## Computed density of states near the Fermi level, maximum shift of a host atom and defect formation energy for nitrogen interstitials in crystals that contain niobium

The table below lists the density of states near the Fermi level, maximum shift of a host atom and defect formation energy of 9 nitrogen interstitials in crystals that contain niobium, as calculated with PBEsol in the unnamed code.

```json
[
  {"crystal": "NbVN2", "crystal structure": "Pmm2", "defect": "N interstitial, cell of 33 atoms", "DOS within 0.4 eV of the Fermi level (states/eV per atom)": 0.198, "max. shift of a host atom (Å)": 0.630, "defect formation energy (eV)": 3.05},
  {"crystal": "TiNbC", "crystal structure": "P3m1", "defect": "N interstitial, cell of 28 atoms", "DOS within 0.4 eV of the Fermi level (states/eV per atom)": 0.613, "max. shift of a host atom (Å)": 0.185, "defect formation energy (eV)": -3.93},
  {"crystal": "NbW2CN2", "crystal structure": "C2", "defect": "N interstitial, cell of 25 atoms", "DOS within 0.4 eV of the Fermi level (states/eV per atom)": 0.272, "max. shift of a host atom (Å)": 0.585, "defect formation energy (eV)": 4.29},
  {"crystal": "NbSi2", "crystal structure": "P6_422", "defect": "N interstitial, cell of 28 atoms", "DOS within 0.4 eV of the Fermi level (states/eV per atom)": 0.302, "max. shift of a host atom (Å)": 0.325, "defect formation energy (eV)": 1.46},
  {"crystal": "Ta4Nb4CN3", "crystal structure": "P3m1", "defect": "N interstitial, cell of 49 atoms", "DOS within 0.4 eV of the Fermi level (states/eV per atom)": 0.416, "max. shift of a host atom (Å)": 0.136, "defect formation energy (eV)": -1.62},
  {"crystal": "Nb", "crystal structure": "I4/mmm", "defect": "N interstitial, +1.5% biaxial strain in the (001) plane, cell of 33 atoms", "DOS within 0.4 eV of the Fermi level (states/eV per atom)": 1.132, "max. shift of a host atom (Å)": 0.380, "defect formation energy (eV)": -2.91},
  {"crystal": "Ta2NbN3", "crystal structure": "P-62c", "defect": "N interstitial, cell of 37 atoms", "DOS within 0.4 eV of the Fermi level (states/eV per atom)": 0.096, "max. shift of a host atom (Å)": 0.088, "defect formation energy (eV)": 0.79},
  {"crystal": "Nb15In", "crystal structure": "Pm-3m", "defect": "N interstitial, cell of 33 atoms", "DOS within 0.4 eV of the Fermi level (states/eV per atom)": 0.999, "max. shift of a host atom (Å)": 0.410, "defect formation energy (eV)": -2.26},
  {"crystal": "NbVC2", "crystal structure": "R-3m", "defect": "N interstitial, cell of 29 atoms", "DOS within 0.4 eV of the Fermi level (states/eV per atom)": 0.433, "max. shift of a host atom (Å)": 1.519, "defect formation energy (eV)": 2.29}
]
```

At 4.29 eV, the defect formation energy of the N interstitial in NbW2CN2 is the highest in this set. That of the N interstitial in TiNbC, at -3.93 eV, is the lowest. As a rule, though not without exceptions, the crystals with the higher defect formation energy are those with the lower density of states near the Fermi level. This does not hold for the N interstitial in NbW2CN2 and the N interstitial in Ta2NbN3. The defect formation energy is 4.29 eV for the N interstitial in NbW2CN2 and 0.79 eV for the N interstitial in Ta2NbN3, whereas the density of states near the Fermi level is 0.272 states/eV per atom for the N interstitial in NbW2CN2 and 0.096 states/eV per atom for the N interstitial in Ta2NbN3, so that the density of states near the Fermi level of the N interstitial in NbW2CN2 is higher. A mean defect formation energy of 1.63 eV is obtained for the 4 crystals that contain nitrogen, against -1.07 eV for all others.

Only neutral defects are considered here. Atoms added or removed are exchanged with the pure elements.